### Table of Debye temperature and Young's modulus for crystals that contain oxygen

Here is a table of 18 crystals that contain oxygen with their Debye temperature and Young's modulus, all calculated with PBE in Quantum ESPRESSO 7.5.

```
crystal            structure  elastic Debye temperature (K)  Young's modulus (GPa)
Sr4Sb2O               I4/mmm                          256.4                     68
ZrTiPb2O6               P4mm                          287.6                     86
SrTi2PbO6               Pmm2                          356.9                     97
PbSbAsO6                P312                          367.3                    120
ZrHfPb2O6             P4/mmm                          411.5                    209
ZrSnPb2O6             P4/mmm                          417.5                    200
ZnIn2O4               spinel                          422.3                    152
Ti2N2O                Cmc2_1                          428.1                     81
ScGaCu2O4              P-3m1                          449.4                    133
Sr2ZrPbO6             P4/mmm                          451.8                    181
CdAs2O6                P-31m                          463.3                    147
TiO                    Pm-3m                          488.0                    138
Sc2TaNbO8                 P2                          505.5                    182
Sc2AlBiO6                R-3                          506.4                    180
LaGaO3      cubic perovskite                          544.9                    255
ZrHfTiGeO8              Pmmm                          599.1                    265
Al2GaInO6                 R3                          638.8                    245
SiGeO4                  Cmmm                          889.8                    394
```

The highest Young's modulus in the table belongs to SiGeO4 (394 GPa), and the lowest to Sr4Sb2O (68 GPa). In most cases, a crystal whose Young's modulus is higher also has a Debye temperature that is higher. ZrHfPb2O6 goes against this. Its Young's modulus is higher than that of TiO (209 GPa against 138 GPa), yet its Debye temperature is lower (411.5 K against 488.0 K). These calculations do not show which of the crystals can be made in practice, and some are known only on paper.